Using CP2K 2026.2 with PBEsol, the effective hole mass and minimum direct gap were calculated for 11 crystals that contain lithium. The table shows the results. Structures were not relaxed with the method used here but earlier, with r2SCAN. One column is not a calculated result: the mean atomic mass, which is fixed by the formula.

```
crystal            mean atomic mass (u)  hole mass (mₑ)  minimum direct gap (eV)
Li7VO6 (R3)                       13.97           1.043                      1.9
Li2MgC2O6 (R-3)                   14.38           3.722                      5.2
Li7NbO6 (R3)                      16.96           1.197                      4.1
Li7TaO6 (R3)                      23.25           1.199                      4.7
Li3BrO (Pm-3m)                    23.34           1.022                      4.3
Li2SnTeO6 (R3)                    35.62           2.347                      2.1
Li2TaNbO6 (R3)                    38.37           1.942                      3.6
LiWSbO6 (Imma)                    45.39           2.616                      3.1
LiWBiO6 (Imma)                    55.08           3.249                      1.7
LiRePb2O6 (Fm-3m)                 70.35           0.424                      1.5
LiAuBr2 (R-3m)                    90.93           0.704                      1.0
```

Looking at the minimum direct gap column, the largest value belongs to Li2MgC2O6 (5.2 eV) and the smallest to LiAuBr2 (1.0 eV). A larger minimum direct gap mostly goes with a lower mean atomic mass in this table. Against this tendency, Li3BrO has a larger minimum direct gap than Li7VO6 (4.3 eV against 1.9 eV) and still a higher mean atomic mass (23.34 u against 13.97 u). For Li7VO6 1.9 eV, Li7NbO6 4.1 eV, Li7TaO6 4.7 eV, where a single element moves down its group, the minimum direct gap rises every time.